Crystals of two elements, with calculated density of states near the Fermi level and Fermi velocity

For 9 crystals of two elements, the density of states near the Fermi level and Fermi velocity were calculated with PBE+D3(BJ) in CP2K and collected in the table below. Before these calculations, all structures had been relaxed using PBEsol. The mean atomic mass came from the formula alone and needed no calculation.

| crystal | structure | mean atomic mass (u) | DOS within 0.2 eV of the Fermi level (states/eV per atom) | mean Fermi velocity (×10⁵ m/s) |
|---|---|---|---|---|
| AlAg | R-3m | 67 | 0.32 | 10.2 |
| Al3Cu | P-3m1 | 36 | 0.32 | 10.2 |
| LaCu2 | P6/mmm | 89 | 0.58 | 5.6 |
| In2Au | antifluorite | 142 | 0.34 | 11.5 |
| GaSb | rock salt | 96 | 0.56 | 11.8 |
| Mg3Bi | Cu3Au type | 70 | 0.36 | 11.3 |
| BaSi2 | P6/mmm | 64 | 0.51 | 5.6 |
| MgAu | CsCl type | 111 | 0.28 | 13.4 |
| GaSb | R-3m | 96 | 0.50 | 13.1 |

The table showed a tendency for crystals of higher Fermi velocity to have a higher mean atomic mass. An exception was AlAg: its Fermi velocity of 10.2 ×10⁵ m/s was higher than the 5.6 ×10⁵ m/s of LaCu2, yet its mean atomic mass, 67 u, was lower than that of LaCu2, 89 u. In2Au and Mg3Bi had nearly the same Fermi velocity, 11.5 ×10⁵ m/s and 11.3 ×10⁵ m/s, but clearly different values of mean atomic mass, 142 u and 70 u.